Calculated band gaps of crystals that contain zinc

We calculated the band gaps of 14 crystals that contain zinc with HSE06@PBE, using GPAW 26.7.0, and the results are collected in the following table. Prior to these calculations, the geometries were relaxed with PBE. The mean atomic mass listed in the table follows from the composition and requires no calculation.

```json
[
  {"crystal": "Zn2Cd3HgSe6", "structure": "P3m1", "mean atomic mass (u)": 95, "band gap (eV)": 0.924},
  {"crystal": "Zn2SeS", "structure": "P6_3mc", "mean atomic mass (u)": 60, "band gap (eV)": 2.375},
  {"crystal": "ZnSiCl6", "structure": "R-3", "mean atomic mass (u)": 38, "band gap (eV)": 3.388},
  {"crystal": "ZnGa4HgS8", "structure": "C2", "mean atomic mass (u)": 57, "band gap (eV)": 2.579},
  {"crystal": "SrLaTaZnO6", "structure": "F-43m", "mean atomic mass (u)": 57, "band gap (eV)": 5.364},
  {"crystal": "Zn5Ge3O8", "structure": "Pm", "mean atomic mass (u)": 42, "band gap (eV)": 2.399},
  {"crystal": "La2ZnP2Te", "structure": "P-6m2", "mean atomic mass (u)": 89, "band gap (eV)": 1.868},
  {"crystal": "Zn2Cd2SeS3", "structure": "Pm", "mean atomic mass (u)": 66, "band gap (eV)": 1.757},
  {"crystal": "ZnCd5Se5S", "structure": "Pm", "mean atomic mass (u)": 88, "band gap (eV)": 1.333},
  {"crystal": "ZnAlTlO4", "structure": "R3m", "mean atomic mass (u)": 52, "band gap (eV)": 2.359},
  {"crystal": "ZnSnO3", "structure": "R-3", "mean atomic mass (u)": 46, "band gap (eV)": 3.001},
  {"crystal": "ZnCd2Te3", "structure": "I-4m2", "mean atomic mass (u)": 112, "band gap (eV)": 1.383},
  {"crystal": "ZnCdTeSe", "structure": "Pmm2", "mean atomic mass (u)": 96, "band gap (eV)": 1.196},
  {"crystal": "MgZnO2", "structure": "Pmmn", "mean atomic mass (u)": 30, "band gap (eV)": 3.673}
]
```

For most of the crystals, a higher mean atomic mass goes together with a smaller band gap. An exception is SrLaTaZnO6: its mean atomic mass (57 u) is higher than that of Zn5Ge3O8 (42 u), yet its band gap (5.364 eV) is larger than that of Zn5Ge3O8 (2.399 eV). The mean band gap is 1.319 eV for the 5 crystals that contain cadmium and 3.001 eV for the rest of the set. The band gap ranges from 0.924 eV for Zn2Cd3HgSe6 to 5.364 eV for SrLaTaZnO6.